Calculations with LDA in GPAW 26.7.0 gave surface energy, density of states near the Fermi level and work function for 14 films with (001) faces, as tabulated below.

| crystal | crystal structure | film | surface energy (J/m²) | DOS within 0.2 eV of the Fermi level (states/eV per atom) | work function (eV) |
|---|---|---|---|---|---|
| Nb(001) | bcc | 14.7 Å | 2.7 | 1.153 | 3.9 |
| HfSi(001) | Pnma | 7.8 Å | 2.7 | 0.789 | 4.3 |
| Al5Cu(001) | P2/m | 13.3 Å | 1.0 | 0.384 | 4.3 |
| MnSe(001) | rock salt | 12.8 Å | 0.5 | 0.702 | 4.3 |
| PtSn4(001) | Ccce | 6.4 Å | 0.8 | 0.476 | 4.4 |
| W(001) | bcc | 14.1 Å | 4.4 | 0.758 | 4.4 |
| MoO2(001) | P4_2/mnm | 5.4 Å | 1.6 | 0.260 | 4.4 |
| Ni3Sn4(001) | C2/m | 9.9 Å | 1.2 | 0.550 | 4.6 |
| Co3Cu2(001) | Immm | 6.1 Å | 3.3 | 1.362 | 4.6 |
| RhSn(001) | P2_13 | 5.1 Å | 1.3 | 0.563 | 4.7 |
| Ni2SiGe(001) | P2_1 | 4.6 Å | 0.9 | 0.420 | 4.8 |
| Co4Cu(001) | Immm | 6.1 Å | 3.2 | 1.014 | 4.9 |
| SeS(001) | P4/mmm | 13.7 Å | 0.3 | 0.419 | 5.3 |
| Pt(001) | fcc | 11.7 Å | 2.4 | 1.821 | 6.0 |

Work function is largest for Pt(001) (6.0 eV) and smallest for Nb(001) (3.9 eV). Density of states near the Fermi level does not follow work function in any clear way across this table.